Calculations with TM, carried out in VASP, give the volume per atom and band gap of the 10 crystals that contain gallium listed below. Unlike the other columns, the mean atomic mass is not calculated but follows directly from the formula.

| crystal | mean atomic mass (u) | volume per atom (Å³) | band gap (eV) |
|---|---|---|---|
| ScGa2 (P6/mmm) | 61.5 | 17.09 | 0.00 |
| GaCuSe2 (I-42d) | 72.8 | 21.53 | 0.44 |
| MgScGa (half-Heusler) | 46.3 | 21.82 | 0.00 |
| AlGaRu (Fdd2) | 65.9 | 13.73 | 0.19 |
| Al3GaRu2 (C2) | 58.8 | 13.70 | 0.18 |
| GaN (wurtzite) | 41.9 | 11.44 | 1.88 |
| BaTiGaIr (F-43m) | 111.8 | 18.97 | 0.00 |
| AlGa3Ru2 (C2) | 73.0 | 13.83 | 0.18 |
| Ga2O3 (R-3c) | 37.5 | 9.84 | 2.72 |
| Sr3Ga2Se6 (I4/mmm) | 79.6 | 27.04 | 0.00 |

In most cases, a crystal with a larger volume per atom has a smaller band gap. For GaCuSe2 and Al3GaRu2 the tendency does not hold. With 21.53 Å³, the volume per atom of GaCuSe2 is larger than the 13.70 Å³ of Al3GaRu2, yet its band gap, 0.44 eV, is larger than 0.18 eV.